Calculated gap between filled and empty levels and maximum atomic spin moment of point defects in crystals that contain sulfur

For this report, the gap between filled and empty levels and maximum atomic spin moment of 8 point defects in crystals that contain sulfur were calculated with PBE using CP2K, and the results are collected in the following table.

\begin{tabular}{lrrrr}
\hline
crystal & crystal structure & defect & gap between filled and empty levels (eV) & max. spin moment of an atom (μB) \\
\hline
Na5AuSO2 & P4/mmm & Pb-doped, cell of 36 atoms & 0.45 & 0.755 \\
Ga2NiS4 & – & In-doped, sheet, cell of 28 atoms & 0.29 & 1.244 \\
LiHS & Pcca & H vacancy (site 2 of 2), cell of 47 atoms & 0.22 & 0.864 \\
GaS & – & S-on-Ga antisite, sheet, cell of 36 atoms & 0.17 & 0.526 \\
Ga2SeS & – & Ga vacancy (next to 1 Ga, 2 S and 1 Se), sheet, cell of 35 atoms & 0.09 & 0.269 \\
Hf3TeS5 & – & Bi-doped, sheet, cell of 36 atoms & 0.00 & 0.546 \\
OsS2 & Pa-3 & 12.5\% Ta & 0.00 & 0.764 \\
CuAgS & Pnma & 25\% Mn & 0.00 & 4.259 \\
\hline
\end{tabular}

The maximum atomic spin moment does not follow the gap between filled and empty levels in any obvious pattern across this set of crystals.